# Mean nearest-neighbour distance and maximum zone-centre phonon frequency without LO shift of crystals of three elements: calculated values

Below, 10 crystals of three elements are listed together with their mean nearest-neighbour distance and maximum zone-centre phonon frequency without LO shift, which were obtained from PBE calculations in VASP.

| crystal | structure | mean nearest-neighbour distance (Å) | max. phonon at Γ, no LO shift (cm⁻¹) |
|---|---|---|---|
| KLuS2 | R-3m | 2.84 | 274.2 |
| CdFeCo2 | Heusler | 2.58 | 234.1 |
| BaZrSe3 | P6_3/mmc | 2.88 | 287.2 |
| CaY2Se4 | spinel | 2.84 | 212.0 |
| LiInF4 | R-3m | 2.15 | 472.2 |
| Ni2ReSn | Heusler | 2.64 | 184.8 |
| KYO2 | R-3m | 2.44 | 458.7 |
| Si3Ge4Sn | Amm2 | 2.45 | 379.2 |
| Co3RhSi4 | R3 | 2.34 | 413.3 |
| CrWSi4 | Cmmm | 2.55 | 452.2 |

Crystals with a higher maximum zone-centre phonon frequency without LO shift tend to have a smaller mean nearest-neighbour distance. This tendency is not followed by BaZrSe3 and Ni2ReSn. Although BaZrSe3 has the higher maximum zone-centre phonon frequency without LO shift (287.2 cm⁻¹, compared with 184.8 cm⁻¹ for Ni2ReSn), its mean nearest-neighbour distance of 2.88 Å is larger than the 2.64 Å of Ni2ReSn. The largest mean nearest-neighbour distance in the table is found for BaZrSe3 (2.88 Å), the smallest for LiInF4 (2.15 Å).